We calculated the effective electron mass and volume per atom of 10 crystals that contain mercury with PBE in GPAW. The results are collected in the table below.

```
crystal,structure,electron mass (mₑ),volume per atom (Å³)
Mg3ZnHg2Te6,P3m1,0.1,34.304
Cs2CdHgCl6,Fm-3m,0.2,30.754
Zn4HgTe5,Imm2,0.1,30.656
CdHgPCl,Pmm2,0.2,29.375
Sr2HgP2,Ibam,0.7,27.955
Ga2HgSe4,I-4,0.1,27.266
CdHg5S6,C2,0.5,26.038
Zn2Cd2HgSe3S2,Cm,0.1,25.648
MgHgS2,R3m,0.1,24.969
ZnCdHgS3,P3m1,0.1,24.276
```

Mg3ZnHg2Te6 has the largest volume per atom, 34.304 Å³. ZnCdHgS3 has the smallest, 24.276 Å³. The effective electron mass does not follow the volume per atom in any clear way for these crystals. For CdHg5S6 and Zn2Cd2HgSe3S2, the volume per atom is 26.038 Å³ and 25.648 Å³, respectively, which is nearly the same. The effective electron mass is 0.5 mₑ and 0.1 mₑ, which is clearly different. Split the table in two groups. The 4 crystals that contain sulfur have a mean volume per atom of 25.233 Å³, and all others have a mean of 30.052 Å³.

These calculations say nothing about whether every crystal listed can actually be made. Some are known only from calculations.